Mean nearest-neighbour distance, effective electron mass and band gap of crystals of space group P1

The mean nearest-neighbour distance, effective electron mass and band gap shown for these 8 crystals of space group P1 come from PBEsol calculations run in VASP. Calculations with PBEsol usually give band gaps smaller than the measured ones.

| crystal | mean nearest-neighbour distance (Å) | electron mass (mₑ) | band gap (eV) |
|---|---|---|---|
| Li3Mg2AgC4O12 | 1.4977 | 1.3 | 2.96 |
| BaSr3Sn4O8 | 2.2107 | 0.7 | 1.55 |
| ZnAg2HgAs2S6 | 2.3389 | 0.6 | 1.39 |
| Mg4HfSi2SnN8 | 1.8672 | 0.3 | 2.60 |
| MgZn2CdO4 | 1.9804 | 0.2 | 0.74 |
| Zn4Cd6Te3SeS6 | 2.4572 | 0.1 | 0.74 |
| MgZnCd2Se4 | 2.5220 | 0.1 | 0.96 |
| AlGa4InAs3P3 | 2.4009 | 0.1 | 0.87 |

- Of the crystals listed, MgZnCd2Se4 has the largest mean nearest-neighbour distance, at 2.5220 Å, and Li3Mg2AgC4O12 the smallest, at 1.4977 Å.
- A larger effective electron mass mostly goes with a smaller mean nearest-neighbour distance.
- One exception is BaSr3Sn4O8. It has a larger effective electron mass than Mg4HfSi2SnN8, 0.7 mₑ against 0.3 mₑ, but a larger mean nearest-neighbour distance, 2.2107 Å against 1.8672 Å.